# Volume per atom and band gap calculated for crystals that contain zinc

The table lists the volume per atom and band gap of 9 crystals that contain zinc, calculated with r2SCAN in GPAW. The mean atomic mass is not a calculated result but follows directly from the formula. Not all of these crystals are necessarily accessible in practice. The calculations do not address this, and some structures are purely hypothetical.

| crystal | mean atomic mass (u) | volume per atom (Å³) | band gap (eV) |
|---|---|---|---|
| CsZnAs3O6 (R3) | 47 | 18.64 | 3.5 |
| ZnSiN2 (Pna2_1) | 30 | 10.29 | 4.0 |
| Zn5Te4Se (Imm2) | 92 | 27.05 | 1.6 |
| Ti3Zn2O8 (R-3m) | 31 | 11.15 | 2.4 |
| ZnCdSe2 (R3m) | 84 | 25.57 | 1.2 |
| NaZnF3 (Pnma) | 29 | 11.60 | 4.6 |
| Zn2CdHg3Te6 (Cm) | 134 | 32.88 | 0.5 |
| Zn8Te3Se2S3 (Pm) | 72 | 23.40 | 1.4 |
| ScZn2Au (Heusler) | 93 | 16.17 | 0.0 |

- In general, the volume per atom is larger where the mean atomic mass is higher.
- ScZn2Au does not follow this tendency: its mean atomic mass is higher than that of ZnCdSe2 (93 u compared with 84 u), yet its volume per atom is smaller (16.17 Å³ compared with 25.57 Å³).
- Zn2CdHg3Te6 shows the largest volume per atom in the table, 32.88 Å³, while ZnSiN2 shows the smallest, 10.29 Å³.
- For Zn5Te4Se and ScZn2Au, the mean atomic mass is 92 u and 93 u, nearly the same, whereas the volume per atom is 27.05 Å³ and 16.17 Å³.